Take 19 crystals of the Cu3Au type. Their mean nearest-neighbour distances were worked out with PET-OMAD-S in UPET, and that is what the table shows. We didn't calculate the mean atomic mass. You can read it off the chemical formula.

| crystal | mean atomic mass (u) | mean nearest-neighbour distance (Å) |
|---|---|---|
| Ti3In | 64.6 | 2.91 |
| YPt3 | 168.5 | 2.87 |
| Mg3Sb | 48.7 | 3.17 |
| TaW3 | 183.1 | 2.86 |
| Mg3P | 26.0 | 2.98 |
| Ni3Sn | 73.7 | 2.60 |
| CuAg3 | 96.8 | 2.79 |
| Al3Rh | 46.0 | 2.72 |
| Nb3Sn | 99.4 | 2.95 |
| LuAl3 | 64.0 | 2.94 |
| GaPt3 | 163.7 | 2.75 |
| Ga3Rh | 78.0 | 2.74 |
| TaGa3 | 97.5 | 2.81 |
| ZrTi3 | 58.7 | 2.94 |
| Rh3Ru | 102.5 | 2.67 |
| Au3Pb | 199.5 | 3.03 |
| LuMg3 | 62.0 | 3.23 |
| TaZn3 | 94.3 | 2.73 |
| Zr3Al | 75.2 | 3.06 |

In this table the mean atomic mass and the mean nearest-neighbour distance don't show any clear relation to each other. Of all the crystals here, the mean nearest-neighbour distance is largest for LuMg3 (3.23 Å) and smallest for Ni3Sn (2.60 Å).